### Substitution energy and gap between filled and empty levels across sulfur-doped crystals

Each row holds one of 10 sulfur-doped crystals, with its substitution energy and gap between filled and empty levels as calculated by PBEsol in the unnamed plane-wave code.

| crystal | crystal structure | defect | substitution energy (eV) | gap between filled and empty levels (eV) |
|---|---|---|---|---|
| Sr5TeSe4 | I4/m | S-doped, cell of 40 atoms | −0.2 | 1.91 |
| TaCu3Se4 | P-43m | S-doped, cell of 32 atoms | −0.3 | 1.54 |
| Al2CuAgTe4 | I-4 | S-doped, cell of 32 atoms | −0.7 | 1.01 |
| HgSe | zinc blende | S-doped, cell of 54 atoms | 0.0 | 0.00 |
| LiCl | Immm | S-doped, +1.5% biaxial strain in the (110) plane, cell of 54 atoms | 3.3 | 0.24 |
| MgSiN2 | P3m1 | S-doped, cell of 36 atoms | 2.0 | 0.00 |
| Sc3Ga2InN6 | P3m1 | S-doped, cell of 48 atoms | 1.6 | 0.00 |
| Ca2PtO4 | Pbam | S-doped, cell of 28 atoms | 1.6 | 0.83 |
| CdSiAs2 | I-42d | S-doped, cell of 32 atoms | 0.2 | 0.00 |
| BaAl2O4 | P6_322 | S-doped, cell of 42 atoms | 3.4 | 3.82 |

Knowing the gap between filled and empty levels of a crystal here tells little about its substitution energy.